Calculations with PBEsol in SIESTA gave the work function and net spin moment per atom of 15 films with (110) faces, which are listed in the table. The structures used here had first been relaxed with PBE.

```
crystal,crystal structure,film,work function (eV),net moment per atom (μB)
Ni(110),fcc,3.7 Å,4.1,0.8
FeNi3Pt2(110),–,"12 Å, Fe at the surface",4.3,1.0
Fe2CoNiB2(110),Fmm2,5.4 Å,4.3,1.0
AlFe(110),CsCl type,4.1 Å,4.3,1.1
MnNiSb(110),half-Heusler,6.3 Å,4.3,1.3
FeNi(110),P4/mmm,8.9 Å,4.4,1.7
MnPtSb(110),half-Heusler,6.6 Å,4.4,1.4
MnGa(110),P4/mmm,15.3 Å,4.5,1.4
CoNiSi(110),half-Heusler,9.5 Å,4.5,0.5
MnGaFePt(110),F-43m,6.3 Å,4.6,1.6
AlFeCo2(110),P4/mmm,8.1 Å,4.7,1.2
CoNiCu(110),I4mm,3.5 Å,4.7,0.8
Fe2CoNi(110),Pmmm,6.2 Å,4.8,2.0
Fe2CoCu(110),Pmmm,8.3 Å,4.8,1.8
BeCo(110),CsCl type,7.3 Å,5.0,0.4
```

No clear connection between the net spin moment per atom and the work function appeared in these data. Of all entries, Fe2CoNi(110) had the largest net spin moment per atom, at 2.0 μB, and BeCo(110) the smallest, at 0.4 μB.